The 18 crystals that contain copper in the table below are compared by their mean nearest-neighbour distance, elastic constant C44 and bulk modulus, which were computed with MACE at the MACE-MPA-0 level.

\begin{tabular}{lrrr}
\hline
crystal & mean nearest-neighbour distance (Å) & C44 (GPa) & bulk modulus (GPa) \\
\hline
Sc3CuTe2S3 (P-62m) & 2.42 & 3.0 & 38.80 \\
Cs3CuO (P6\_3/mmc) & 3.07 & 4.8 & 11.48 \\
InCuSn2 (P4/mmm) & 3.19 & 8.3 & 54.13 \\
CdCu2SnO4 (P-3m1) & 1.93 & 11.7 & 99.24 \\
CaCu2SnSe4 (I-4) & 2.52 & 12.8 & 46.45 \\
MgCu2Sn (P6\_3/mmc) & 2.56 & 13.7 & 70.63 \\
LaCu3S3 (R-3) & 2.43 & 26.4 & 65.80 \\
CuPtSn2 (P-3m1) & 2.69 & 26.8 & 83.00 \\
NbCu5 (R-3c) & 2.60 & 27.0 & 150.35 \\
TaCu5 (R-3c) & 2.59 & 30.6 & 156.50 \\
LiTi4CuAg2 (P4mm) & 2.75 & 38.6 & 73.87 \\
CoCuAu (P3m1) & 2.59 & 42.0 & 144.26 \\
Ba2LaNbCu2O8 (P4/mmm) & 2.17 & 42.4 & 117.74 \\
Cu3Rh (R-3m) & 2.58 & 55.4 & 151.52 \\
Ta2CuAgO6 (R32) & 2.05 & 74.7 & 185.06 \\
Fe2NiCu (P4/mmm) & 2.51 & 109.5 & 173.17 \\
CrFeNiCu (P4mm) & 2.47 & 120.3 & 166.51 \\
Ni7Cu (Fm-3m) & 2.50 & 128.8 & 199.62 \\
\hline
\end{tabular}

The bulk modulus ranges from 11.48 GPa for Cs3CuO, which has the lowest bulk modulus, up to 199.62 GPa for Ni7Cu, which has the highest bulk modulus. The bulk modulus and the elastic constant C44 appear to be linked, since a higher bulk modulus generally comes with a higher elastic constant C44 in this set.

One exception can be seen when comparing CdCu2SnO4 with LaCu3S3. Although CdCu2SnO4 has the higher bulk modulus (99.24 GPa against 65.80 GPa), its elastic constant C44 of 11.7 GPa is lower than that of LaCu3S3, which is 26.4 GPa. Taking only the 3 crystals that contain nickel, the mean bulk modulus is 179.77 GPa, while for the remaining crystals it is 96.59 GPa.